The following values of minimum direct gaps were calculated for 8 crystals that contain mercury with PBEsol, using Quantum ESPRESSO. The mean atomic mass in the table is taken from the chemical formula, not from the calculations.

```
crystal	structure	mean atomic mass (u)	minimum direct gap (eV)
Cd4HgTe5	Cm	128.8	0.30
Mg2HgTe2Se	Imm2	97.2	0.92
CdHg2Te3	C2	149.4	0.60
ZnHgPbSe3	P3m1	118.3	0.72
HgPb3Te3Se	R3m	160.5	0.56
Mg2HgTe3	I-4m2	105.3	1.00
Mg3HgSeS3	P3m1	56.1	1.18
Ca2Ga2HgO6	R-3m	46.9	0.61
```

- In most cases, a larger minimum direct gap goes with a lower mean atomic mass.
- The tendency does not hold for Mg2HgTe3 and Ca2Ga2HgO6. Although Mg2HgTe3 has the larger minimum direct gap, 1.00 eV compared with 0.61 eV, its mean atomic mass of 105.3 u is higher than the 46.9 u of Ca2Ga2HgO6.
- Averaged over the 3 crystals that contain magnesium, the minimum direct gap is 1.03 eV, against 0.56 eV for the rest.